The table lists 17 crystals that contain calcium with their volume per atom and density, calculated with PET-OMat-S in UPET 0.3.1. The mean atomic mass needs no calculation beyond the formula itself.

```
crystal            structure  volume per atom (Å³)  density (g/cm³)  mean atomic mass (u)
CaLiAlP2                Pmmm                 23.91              1.9                    27
BaSrCa8                 P4/m                 45.26              2.0                    55
Ca6GeSnO2              Fm-3m                 22.07              3.5                    46
CaNiSi2O6               C2/c                 11.31              3.7                    25
CaTiN2                  P3m1                 12.92              3.7                    29
Ca4InBi                 P4mm                 34.31              3.9                    81
CaSiO3      cubic perovskite                  9.39              4.1                    23
Ca4HfN4                  P-1                 17.06              4.3                    44
SrCaTi2O6              Fm-3m                 12.01              4.4                    32
Ca3Ga8                  Immm                 22.16              4.6                    62
CaMoO3      cubic perovskite                 12.99              4.7                    37
Ca2Bi                 I4/mmm                 33.77              4.7                    96
CaFeCoP2               I-4m2                 14.39              5.0                    43
CaIn2               P6_3/mmc                 27.82              5.4                    90
Ba2CaMoO6              Fm-3m                 15.23              5.5                    51
SrCaHfRuO6             F-43m                 13.00              6.4                    50
CaAu5                  F-43m                 20.17             14.1                   171
```

The volume per atom ranges from 9.39 Å³ for CaSiO3 to 45.26 Å³ for BaSrCa8. Crystals with a higher mean atomic mass mostly have a larger volume per atom as well. For SrCaHfRuO6 and CaLiAlP2, the mean atomic mass is 50 u and 27 u, and the volume per atom is 13.00 Å³ and 23.91 Å³. Here the crystal with the higher mean atomic mass has the smaller volume per atom, against the tendency. Another exception is CaAu5 compared with BaSrCa8. Although CaAu5 has the higher mean atomic mass, 171 u against 55 u for BaSrCa8, it has a smaller volume per atom: 20.17 Å³ against 45.26 Å³. Averaged over the 7 crystals that contain oxygen, the volume per atom is 13.71 Å³. For the remaining crystals the mean is 25.18 Å³.